### Calculated volume per atom, formation energy and density of crystals of space group P3m1

This exercise uses calculated data for 11 crystals of space group P3m1. The table gives volume per atom, formation energy and density, obtained with PET-OMAD-S in UPET. One column is not a calculated result. The mean atomic mass follows from the formula of each crystal.

```
crystal,volume per atom (Å³),mean atomic mass (u),formation energy (eV/atom),density (g/cm³)
BaSrHgAs2,29.80,115.1,-0.8045,6.413
ZnCd5SeS5,24.35,72.2,-0.6268,4.926
SnPb2SeS2,25.92,112.7,-0.5126,7.221
ZnPbSe2,29.10,107.6,-0.4335,6.141
BeSnPbSe3,24.36,95.3,-0.3688,6.497
GaIn5N6,14.85,60.7,-0.0756,6.783
Si5Ge3,20.92,44.8,0.0137,3.555
B2SbP,14.54,43.6,0.1150,4.978
Sc3Ta2,20.32,99.4,0.1770,8.118
MoGeC2,12.28,48.2,0.5306,6.510
Ge2SnPb3C2,22.67,113.7,0.8623,8.328
```

The volume per atom ranges from 12.28 Å³ for MoGeC2 to 29.80 Å³ for BaSrHgAs2. So BaSrHgAs2 has the largest value, and MoGeC2 has the smallest. Next we compare the volume per atom with the mean atomic mass. Crystals with a larger volume per atom mostly have a higher mean atomic mass as well.

An example against the trend is ZnCd5SeS5 compared with Sc3Ta2. With 24.35 Å³ against 20.32 Å³, ZnCd5SeS5 has the larger volume per atom. Its mean atomic mass, however, is lower: 72.2 u against 99.4 u. We now average the volume per atom over two groups. For the 4 crystals that contain selenium, the mean is 25.93 Å³. For all others it is 19.34 Å³.